Crystals that contain caesium, calculated volume per atom, longitudinal speed of sound and band gap

SIESTA 5.4.2 calculations with LDA give the volume per atom, longitudinal speed of sound and band gap listed here for 13 crystals that contain caesium.

| crystal | volume per atom (Å³) | longitudinal speed of sound (km/s) | band gap (eV) |
|---|---|---|---|
| CsNbO3 (cubic perovskite) | 13.495 | 7.393 | 1.22 |
| Cs2NbSbO6 (Fm-3m) | 13.654 | 6.897 | 1.04 |
| CsSbO3 (cubic perovskite) | 14.131 | 5.951 | 0.00 |
| CsRb2TaO8 (I-42m) | 16.029 | 3.534 | 3.26 |
| CsAlO2 (Fd-3m) | 16.185 | 5.879 | 4.63 |
| Cs2CdPbF6 (Fm-3m) | 18.893 | 3.992 | 3.60 |
| CsZn4AsP2 (P4/mmm) | 20.403 | 4.148 | 0.28 |
| CsCd4P3 (R-3m) | 24.061 | 3.977 | 0.00 |
| CsLiSe (P4/nmm) | 26.593 | 3.134 | 2.43 |
| CsCdCl3 (cubic perovskite) | 27.117 | 3.954 | 1.62 |
| CsNa2Sb (Heusler) | 30.255 | 2.990 | 0.61 |
| CsNa2Bi (Heusler) | 31.716 | 2.623 | 0.16 |
| Cs2CdPbI6 (Fm-3m) | 42.598 | 2.690 | 0.91 |

CsNbO3 has the highest longitudinal speed of sound in the table, 7.393 km/s, and CsNa2Bi the lowest, 2.623 km/s. The volume per atom and the longitudinal speed of sound tend to move in opposite directions: a larger volume per atom mostly comes with a lower longitudinal speed of sound. The trend fails for CsZn4AsP2 against CsRb2TaO8. Volume per atom: 20.403 Å³ and 16.029 Å³. Longitudinal speed of sound: 4.148 km/s and 3.534 km/s. So CsZn4AsP2 has the larger volume per atom, yet its longitudinal speed of sound is higher.